**Calculated formation energy, effective electron mass, volume per atom and band gap for crystals of four elements**

I ran LDA calculations in SIESTA on 6 crystals of four elements to get their formation energy, effective electron mass, volume per atom and band gap. The table gives the results. Some of these crystals exist only on paper, and calculations like these do not show which of them can be made.

| crystal | formation energy (eV/atom) | electron mass (mₑ) | volume per atom (Å³) | band gap (eV) |
|---|---|---|---|---|
| Cd2PbTe2Se (Imm2) | -0.2500 | 0.303 | 34.9 | 0.97 |
| MnZnCdS3 (Imm2) | -0.5899 | 3.374 | 21.1 | 0.34 |
| ScAlIn2N4 (R3m) | -1.1036 | 0.352 | 11.0 | 1.47 |
| GaAg2BiO4 (P-3m1) | -1.1122 | 0.387 | 14.3 | 0.65 |
| Li3Ag3BrCl5 (P3m1) | -1.3463 | 0.340 | 18.0 | 1.52 |
| LiBiSCl2 (Cmcm) | -1.3554 | 0.414 | 20.6 | 2.30 |

Of all entries, LiBiSCl2 comes out with the largest band gap (2.30 eV), while MnZnCdS3 has the smallest (0.34 eV). On the whole, the band gap is smaller where the formation energy is higher.

Cd2PbTe2Se does not fit this: its formation energy is higher than that of MnZnCdS3 (-0.2500 eV/atom against -0.5899 eV/atom), yet its band gap is larger (0.97 eV against 0.34 eV). ScAlIn2N4 and GaAg2BiO4 are almost equal in formation energy, at -1.1036 eV/atom and -1.1122 eV/atom. Their band gaps, 1.47 eV and 0.65 eV, are not.